Listed below are 19 crystals that contain oxygen with their band gap, volume per atom and density, all calculated with LDA using SIESTA.

| crystal | structure | band gap (eV) | volume per atom (Å³) | density (g/cm³) |
|---|---|---|---|---|
| Mg2ZrHfO6 | R3 | 4.72 | 11.2 | 6.14 |
| YAlO3 | R-3 | 4.71 | 10.9 | 4.98 |
| MgZrO3 | R-3 | 4.52 | 11.3 | 4.81 |
| ZnSiO3 | C2/m | 3.21 | 9.2 | 5.11 |
| SiGeO4 | Cmmm | 2.93 | 8.5 | 5.35 |
| Sr2HfPbO6 | C2/m | 2.07 | 13.8 | 7.92 |
| NaNbO3 | R3m | 1.95 | 12.1 | 4.50 |
| TaNbO5 | C2/m | 1.65 | 13.5 | 6.22 |
| TaNbO5 | Pmm2 | 1.60 | 13.5 | 6.20 |
| AlBiO3 | cubic perovskite | 1.56 | 10.4 | 9.09 |
| TaNb3O10 | Cm | 1.54 | 13.5 | 5.44 |
| Nb3O7F | Cmmm | 1.46 | 11.8 | 5.23 |
| VSn3O8 | Immm | 0.18 | 11.5 | 6.43 |
| Li8VO6 | R-3 | 0.00 | 7.8 | 2.87 |
| MoO3 | P4/nmm | 0.00 | 13.6 | 4.39 |
| HfMoO5 | Pm | 0.00 | 13.0 | 6.47 |
| CaRuO3 | Cmcm | 0.00 | 10.7 | 5.90 |
| ReO3 | P6_322 | 0.00 | 11.0 | 8.87 |
| LiInO | P4/mmm | 0.00 | 12.8 | 5.95 |

Sorting by the volume per atom gives no clear order in the density. Density follows from two quantities, the mean atomic mass and the volume per atom. It is their ratio. For a mass in u and a volume in Å³, the factor 1.6605 converts this ratio to g/cm³. The mean volume per atom is 13.5 Å³ for the 3 crystals that contain tantalum and 11.2 Å³ for the others. Among these crystals, the volume per atom is largest for Sr2HfPbO6 (13.8 Å³) and smallest for Li8VO6 (7.8 Å³). The volume per atom is almost equal for YAlO3 and ReO3, at 10.9 Å³ and 11.0 Å³. Their densities differ clearly, at 4.98 g/cm³ and 8.87 g/cm³.